Longitudinal speed of sound and volume per atom of crystals that contain aluminium

Here we give the longitudinal speed of sound and volume per atom of 9 crystals that contain aluminium. The values come from PBEsol calculations in VASP.

```
crystal             longitudinal speed of sound (km/s)  volume per atom (Å³)
Ti2Al3Co (P4mm)                                    6.5                 14.41
AlGa2InO6 (R3)                                     7.3                 10.08
Al2CO (R3m)                                        8.8                 11.39
Al4Sb3P (R3m)                                      5.1                 26.97
Al2Ga2InAs5 (Imm2)                                 5.0                 23.82
Be2AlCuS4 (I-42m)                                  7.2                 16.08
Al2NiRh (P4/mmm)                                   6.5                 12.48
Al3InAs4 (P-43m)                                   5.2                 24.11
TaAl (Cmmm)                                        5.0                 16.37
```

In most cases, a crystal with a larger volume per atom has a lower longitudinal speed of sound. This is a tendency, not a law. Among the departures from this tendency is Al3InAs4. Its volume per atom of 24.11 Å³ exceeds the 16.37 Å³ of TaAl, whereas its longitudinal speed of sound (5.2 km/s) is higher than the 5.0 km/s found for TaAl.

The volume per atom ranges from 10.08 Å³ for AlGa2InO6 to 26.97 Å³ for Al4Sb3P. Be2AlCuS4 and TaAl are close in volume per atom, with 16.08 Å³ and 16.37 Å³. In longitudinal speed of sound they are far apart, at 7.2 km/s and 5.0 km/s.